The table lists the distance to the site's neighbours and change in volume per atom of 10 point defects in crystals that contain barium, calculated with PBEsol in the unnamed plane-wave code.

\begin{tabular}{lrrrr}
\hline
crystal & crystal structure & defect & mean distance to neighbours (Å) & change in volume (\%) \\
\hline
BaScIO2 & Cmcm & Te-doped, cell of 30 atoms & 3.97 & 0.3 \\
BaSi2 & Pnma & Cd-doped, cell of 24 atoms & 2.87 & 0.3 \\
BaYCuS3 & Cmcm & Ag-doped, cell of 36 atoms & 2.50 & 0.9 \\
BaCuSi2P3 & P2\_1/m & Al-doped, cell of 28 atoms & 2.39 & 0.1 \\
BaSrZr2O6 & I-42m & Hf-doped, cell of 40 atoms & 2.08 & -0.2 \\
Ba2Nb5O9 & P4/mmm & N-doped, cell of 32 atoms & 2.04 & 0.1 \\
BaMgF4 & Cmc2\_1 & Zn-doped, cell of 24 atoms & 2.04 & 0.5 \\
Ba3ZrHf2O9 & P4/mmm & Nb-doped, cell of 30 atoms & 2.04 & -1.0 \\
Ba2ZrO4 & I4/mmm & Ta-doped, cell of 35 atoms & 2.01 & -0.9 \\
BaBiO3 & R-3 & Ge-doped, cell of 30 atoms & 1.95 & -4.8 \\
\hline
\end{tabular}

- There is a broad tendency for the change in volume per atom and the distance to the site's neighbours to rise together, with some exceptions.
- Zn-doped BaMgF4 and Al-doped BaCuSi2P3 run against this trend. The change in volume per atom of Zn-doped BaMgF4 is larger (0.5 % versus 0.1 %), while its distance to the site's neighbours is smaller (2.04 Å versus 2.39 Å).
- Of the crystals listed, Te-doped BaScIO2 has the largest distance to the site's neighbours (3.97 Å) and Ge-doped BaBiO3 the smallest (1.95 Å).